## Calculated outward shift of the neighbours, density of states near the Fermi level and maximum shift of a host atom of point defects in crystals that contain tellurium

Below are the outward shift of the neighbours, density of states near the Fermi level and maximum shift of a host atom of 9 point defects in crystals that contain tellurium. These were computed, not measured. We used r2SCAN+rVV10 as run in VASP 6.6.1.

```
crystal      crystal structure                                              defect  mean outward shift of neighbours (Å)  DOS within 0.4 eV of the Fermi level (states/eV per atom)  max. shift of a host atom (Å)
TiMo3Te6Se2               P3m1         Se vacancy (next to 3 Mo), cell of 35 atoms                                  0.34                                                        0.3                           0.53
PtTeSe                    P3m1                 Pt-on-Se antisite, cell of 27 atoms                                 -0.04                                                        0.3                           0.29
TaWTeS3                   P3m1                  Te-on-W antisite, cell of 24 atoms                                  0.22                                                        0.4                           0.29
PtTe                      R-3m                        Te vacancy, cell of 27 atoms                                 -0.01                                                        0.5                           0.26
HfMoTeSe3                 P3m1                 Te-on-Hf antisite, cell of 24 atoms                                  0.19                                                        0.3                           0.24
ZrMoTe2Se2                  Pm   Se-on-Te antisite (3-fold site), cell of 24 atoms                                 -0.01                                                        0.5                           0.21
TaMoTe2Se2                P3m1  Te-on-Se antisite (next to 3 Mo), cell of 24 atoms                                  0.05                                                        0.4                           0.11
NbMoTe2Se2               P-6m2                        Nb vacancy, cell of 23 atoms                                  0.07                                                        0.5                           0.10
TiMoTe4                  P-6m2                        Mo vacancy, cell of 23 atoms                                 -0.02                                                        0.6                           0.05
```

Maximum shift of a host atom and density of states near the Fermi level tended to move in opposite directions. A larger maximum shift of a host atom usually came with a lower density of states near the Fermi level. Compare the Te-on-W antisite in TaWTeS3 with the Te-on-Hf antisite in HfMoTeSe3. The maximum shift of a host atom of the Te-on-W antisite in TaWTeS3 was 0.29 Å, that of the Te-on-Hf antisite in HfMoTeSe3 was 0.24 Å. The density of states near the Fermi level came to 0.4 states/eV per atom and 0.3 states/eV per atom. So the density of states near the Fermi level of the Te-on-W antisite in TaWTeS3 was higher, against the tendency. Likewise, the Te vacancy in PtTe did not follow the pattern when set against the Te-on-Se antisite in TaMoTe2Se2. Its maximum shift of a host atom was larger: 0.26 Å compared with 0.11 Å. Its density of states near the Fermi level was nevertheless higher: 0.5 states/eV per atom compared with 0.4 states/eV per atom. The maximum shift of a host atom ranged from 0.05 Å for the Mo vacancy in TiMoTe4 to 0.53 Å for the Se vacancy in TiMo3Te6Se2.